**Data on crystals that contain cobalt: Fermi velocities**

For 17 crystals that contain cobalt, the Fermi velocities given here were obtained from r2SCAN calculations carried out with VASP. The geometries were taken from an earlier relaxation with PBE. Unlike the other columns, the mean atomic mass is derived from the formula rather than calculated.

```
crystal,structure,mean Fermi velocity (×10⁵ m/s),mean atomic mass (u)
CoNiO2,R-3m,3.60,37
MnAlCoSi,F-43m,3.50,42
Al2CoCu,P4/mmm,7.64,44
AlCoCu,I4mm,4.37,50
CoRuSi2,P4mm,3.09,54
Co2SiGe,P4/mmm,4.74,55
Fe2Co,Fmmm,5.35,57
CrCo3,R-3m,3.78,57
CoCu,P3m1,5.69,61
CoCu,P4/nmm,5.04,61
AlCoAg,I4mm,4.70,65
Ga2Co,P4/mmm,5.89,66
Nb2CoNi,Pmmm,3.82,76
Al2CoPt,P4/mmm,7.91,77
TiTaAlCo,Pmmm,3.43,79
CoRh,P3m1,3.36,81
CoPd,P-3m1,3.95,83
```

Among the entries, Al2CoPt has the highest Fermi velocity at 7.91 ×10⁵ m/s, while CoRuSi2 has the lowest, at 3.09 ×10⁵ m/s. The Fermi velocity and the mean atomic mass show no clear relation to each other in this table. Taken separately, the 4 crystals that contain copper average 5.69 ×10⁵ m/s in Fermi velocity, and the rest average 4.39 ×10⁵ m/s. CrCo3 and Nb2CoNi nearly match in Fermi velocity, at 3.78 ×10⁵ m/s and 3.82 ×10⁵ m/s, but not in mean atomic mass, where they give 57 u and 76 u.